Calculated values of volume per atom and density for 11 crystals of space group R3m follow. Method: r2SCAN. Program: the unnamed code. The mean atomic mass is not a calculated result. It follows from the formula.

```
crystal   mean atomic mass (u)  volume per atom (Å³)  density (g/cm³)
Ga5AsP3N                 53.05                 18.91              4.7
Ga3B2As5                 60.54                 19.05              5.3
Ga2O3                    37.49                 10.19              6.1
CaZn3O4                  37.53                 13.06              4.8
TiNb4CN4                 48.75                 10.62              7.6
Ge2SiN4                  32.77                  9.34              5.8
ZrTiCN                   41.28                 11.21              6.1
InAlSb2                  96.33                 32.21              5.0
MgZnTe2                  86.22                 31.14              4.6
Al4GaSb5                 78.65                 29.35              4.5
InBSbN                   65.35                 17.33              6.3
```

Range of the volume per atom: from 9.34 Å³ for Ge2SiN4 to 32.21 Å³ for InAlSb2. In most cases, the mean atomic mass is higher where the volume per atom is larger.

Compare CaZn3O4 and TiNb4CN4: volume per atom 13.06 Å³ against 10.62 Å³, mean atomic mass 37.53 u against 48.75 u. Despite the larger volume per atom, CaZn3O4 has the lower mean atomic mass. Of the listed crystals, 3 contain antimony. Their mean volume per atom is 26.30 Å³, against 15.44 Å³ for the remainder.